This table collects our PBEsol results for the mean nearest-neighbour distance, surface energy and work function of 8 films with (100) faces that contain copper. We run all calculations in the unnamed code.

```
crystal,crystal structure,film,mean nearest-neighbour distance (Å),surface energy (J/m²),work function (eV)
ZrHfCu(100),I4mm,4.7 Å,2.735,2.1,3.61
AlCuAg(100),Imm2,9.1 Å,2.562,1.5,4.38
YCu2(100),Imma,8.5 Å,2.560,1.5,3.75
ThCu2Ge2(100),I4/mmm,6.2 Å,2.536,1.7,4.26
ThCu2Si2(100),P4/nmm,8.2 Å,2.490,1.7,4.12
TlCu2Se2(100),I4/mmm,5.7 Å,2.470,0.4,5.15
Cu2GeTeS2(100),Imm2,5.9 Å,2.274,0.4,5.25
Sr2FeCuSO3(100),P4/nmm,5.8 Å,2.120,0.9,3.32
```

Of all entries, ZrHfCu(100) shows the largest mean nearest-neighbour distance (2.735 Å) and Sr2FeCuSO3(100) the smallest mean nearest-neighbour distance (2.120 Å). As a tendency, the table pairs a larger mean nearest-neighbour distance with a higher surface energy. AlCuAg(100) and ThCu2Ge2(100) go against this tendency: AlCuAg(100) has the larger mean nearest-neighbour distance (2.562 Å against 2.536 Å), yet its surface energy is lower, 1.5 J/m² against 1.7 J/m². The comparison of YCu2(100) with ThCu2Si2(100) gives a further exception. Although YCu2(100) has the larger mean nearest-neighbour distance, with 2.560 Å against 2.490 Å, its surface energy (1.5 J/m²) is lower than the value for ThCu2Si2(100) (1.7 J/m²).